The following effective electron mass and minimum direct gap of 11 crystals of space group P-3m1 come from calculations I ran in FLEUR with PW91. All structures used here had first been relaxed with PBE. Unlike the other columns, the mean atomic mass is fixed by the formula.

| crystal | electron mass (mₑ) | mean atomic mass (u) | minimum direct gap (eV) |
|---|---|---|---|
| AlGaCu2O4 | 0.525 | 36 | 1.943 |
| Ba2NF | 0.695 | 77 | 1.657 |
| YGa2N3 | 0.287 | 45 | 1.382 |
| ScGaCu2O4 | 0.464 | 38 | 1.353 |
| AlInCu2O4 | 0.515 | 42 | 1.215 |
| ScInCu2O4 | 0.485 | 44 | 0.966 |
| GaInCu2O4 | 0.448 | 47 | 0.848 |
| YIn2N3 | 0.117 | 60 | 0.794 |
| Sc3C2I | 0.441 | 48 | 0.654 |
| Lu3C2I | 0.278 | 113 | 0.413 |
| Y3C2I | 0.337 | 70 | 0.353 |

The effective electron mass is largest for Ba2NF and smallest for YIn2N3. Where the effective electron mass is larger, the minimum direct gap tends to be larger too. ScInCu2O4 goes against this. Its effective electron mass is larger than that of YGa2N3 (0.485 mₑ against 0.287 mₑ), yet its minimum direct gap is smaller (0.966 eV against 1.382 eV). With effective electron mass values of 0.525 mₑ and 0.515 mₑ, AlGaCu2O4 and AlInCu2O4 are almost equal in this respect, yet their minimum direct gap differs clearly: 1.943 eV against 1.215 eV. Taking only the 3 crystals that contain yttrium, the mean effective electron mass is 0.247 mₑ, compared with 0.481 mₑ for all other entries.